# Table of elastic constant C33 and bulk modulus for crystals of four elements

The table below lists the elastic constant C33 and bulk modulus of 11 crystals of four elements. All values were calculated with PBEsol in Quantum ESPRESSO.

| crystal | structure | C33 (GPa) | bulk modulus (GPa) |
|---|---|---|---|
| TiTaNbC3 | I4mm | 689 | 312.01 |
| ScCu2IN2 | P-6m2 | 180 | 110.23 |
| Al4SbAs2P | R3m | 137 | 69.05 |
| ZnCdSeS | P3m1 | 113 | 62.90 |
| LiAlGeO4 | I-4 | 107 | 59.46 |
| CaTaNO2 | P4mm | 102 | 125.55 |
| CaLi2SiO4 | I-42m | 100 | 98.47 |
| Ga2InSb2P | I-4m2 | 85 | 55.77 |
| AlCuHg2Se4 | I-4 | 75 | 61.14 |
| NbCu3Te3Se | R3m | 61 | 38.63 |
| CsRbSnF6 | P3m1 | 32 | 23.28 |

TiTaNbC3 came out with the highest elastic constant C33, 689 GPa, and CsRbSnF6 with the lowest elastic constant C33, 32 GPa. When the crystals were compared, those with a higher bulk modulus mostly also had a higher elastic constant C33. This did not hold for CaTaNO2 and Al4SbAs2P. The bulk modulus of CaTaNO2 was higher, 125.55 GPa against 69.05 GPa, yet its elastic constant C33 was lower, 102 GPa against 137 GPa.